# Lattice parameter a and net spin moment per atom across crystals of space group Imma that contain oxygen

Here are 9 crystals of space group Imma that contain oxygen with their lattice parameter a and net spin moment per atom. These values come from r2SCAN calculations run in VASP. Only the mean atomic mass is not a result of the calculations, since it is just the formula weight divided by the number of atoms.

```
crystal	a (Å)	net moment per atom (μB)	mean atomic mass (u)
NiBiO3	5.3257	0.200	63.13
InCuSnO4	6.0773	0.038	51.58
SrRuO3	5.5347	0.400	47.34
CrCu2O4	8.1111	0.286	34.73
CrFe2O4	5.8404	0.410	32.53
AlCo2O4	5.6571	0.714	29.83
AlFe2O4	5.7910	1.286	28.95
V2AlO4	5.7626	0.714	27.55
Al2CuO4	5.5434	0.143	25.93
```

In this table I can't see any clear relation between lattice parameter a and mean atomic mass.